This table reports calculated net spin moment per atom and Fermi velocity for 12 crystals of space group Pmm2. All values come from LDA calculations performed in FLEUR. Structural relaxation was carried out beforehand with a different method, PBEsol.

| crystal | net moment per atom (μB) | mean Fermi velocity (×10⁵ m/s) |
|---|---|---|
| Ni3Ir | 0.3 | 1.606 |
| NiPd2Rh | 0.2 | 2.088 |
| HfFeCoNi | 0.9 | 2.143 |
| NiPd2Pt | 0.3 | 2.321 |
| Co3Ir | 1.0 | 2.468 |
| VAgSeO | 0.4 | 2.525 |
| Fe2NiPt | 1.5 | 2.677 |
| VAuSeO | 0.0 | 2.696 |
| Fe2NiPd | 1.5 | 2.843 |
| CoNiPd2 | 0.8 | 2.883 |
| CoCu2Ag | 0.4 | 2.899 |
| CoCu3 | 0.3 | 2.905 |

CoCu3 shows the highest Fermi velocity in the set, 2.905 ×10⁵ m/s, while the lowest Fermi velocity, 1.606 ×10⁵ m/s, is found for Ni3Ir. The data do not indicate a systematic dependence of the Fermi velocity on the net spin moment per atom.